Volume per atom, net spin moment per atom and formation energy of crystals of three elements

Calculated values of the volume per atom, net spin moment per atom and formation energy for 15 crystals of three elements are collected in the table. The calculations used PBE+U in VASP. Only the formula is needed for the mean atomic mass, so it does not depend on the calculations.

```
crystal              volume per atom (Å³)  net moment per atom (μB)  formation energy (eV/atom)  mean atomic mass (u)
Li4CoF7 (I-4m2)                     12.15                      0.00                       -2.87                    18
Al3FeO6 (Pc)                         9.18                      0.00                       -2.98                    23
MnSi2O5 (C2/c)                      10.08                      0.00                       -2.87                    24
Ga2Ni3O6 (Cm)                       11.38                      0.00                       -1.54                    37
GdNi12B6 (R-3m)                     10.10                      0.38                       -0.39                    49
GdCu8P4 (I4/m)                      14.44                      0.54                       -0.25                    61
CrBiO3 (Pnma)                       12.14                      0.00                       -1.99                    62
Gd2Fe7P4 (Pmn2_1)                   13.64                      1.32                       -0.70                    64
Eu2CrGa8 (P4/mmm)                   20.68                      1.03                       -0.22                    83
Eu2Ga8Fe (P4/mmm)                   19.87                      1.18                       -0.26                    83
Gd2AlGe3 (Pnma)                     21.82                      2.42                       -0.63                    93
Gd3Co3C (Fd-3m)                     18.26                      2.65                       -0.07                    94
Gd2Ga3Cu (P6_3/mmc)                 19.54                      2.52                       -0.47                    98
LiGd5Te8 (I-4)                      29.68                      0.00                       -1.57                   130
GdAu4Si2 (P4_2/mmc)                 18.74                      1.01                       -0.46                   143
```

At the top of the range of formation energy is Gd3Co3C with -0.07 eV/atom. At the bottom is Al3FeO6 with -2.98 eV/atom. In most cases, a crystal with a larger net spin moment per atom also has a higher formation energy. Gd2AlGe3 goes against this tendency. Its net spin moment per atom is larger than that of GdCu8P4 (2.42 μB against 0.54 μB), yet its formation energy, -0.63 eV/atom, is lower than the -0.25 eV/atom of GdCu8P4. Splitting the table, the 4 crystals that contain oxygen give a mean formation energy of -2.35 eV/atom and the remaining ones -0.72 eV/atom.